Using Quantum ESPRESSO 7.5 with PBEsol, we computed band gap, volume per atom, density and formation energy for 12 crystals that contain sulfur. The values follow.

| crystal | band gap (eV) | volume per atom (Å³) | density (g/cm³) | formation energy (eV/atom) |
|---|---|---|---|---|
| TlFeNiS2 (I-4m2) | 0.000 | 17.305 | 7.35 | -0.4075 |
| Na2SrPbS4 (I-42m) | 1.638 | 25.454 | 3.82 | -0.9999 |
| In2BiSbS4 (C2/m) | 0.000 | 24.240 | 5.90 | -0.3408 |
| Sc4S3N (Pm-3m) | 0.000 | 15.589 | 3.86 | -1.8441 |
| BaSrZn2S2O2 (Amm2) | 2.248 | 18.045 | 5.20 | -1.8478 |
| LiInAg6S4 (I222) | 1.069 | 22.590 | 5.50 | -0.1994 |
| SrPb3S4 (Pm-3m) | 0.299 | 25.833 | 6.73 | -0.9893 |
| Cu2ZnSnS4 (I-42m) | 0.000 | 19.419 | 4.70 | -0.4907 |
| AuSbS2 (R-3m) | 0.000 | 19.841 | 8.01 | -0.0485 |
| MgZnS2 (R3m) | 2.357 | 20.785 | 3.07 | -1.1075 |
| ZnAu2SiS4 (I-42m) | 0.293 | 19.975 | 6.40 | -0.3357 |
| Ga2SeS2 (Imm2) | 0.556 | 22.125 | 4.24 | -0.6348 |

A higher formation energy mostly goes with a higher density. This does not hold for Na2SrPbS4 and BaSrZn2S2O2. Although Na2SrPbS4 has the higher formation energy (-0.9999 eV/atom against -1.8478 eV/atom), its density of 3.82 g/cm³ is lower than the 5.20 g/cm³ of BaSrZn2S2O2.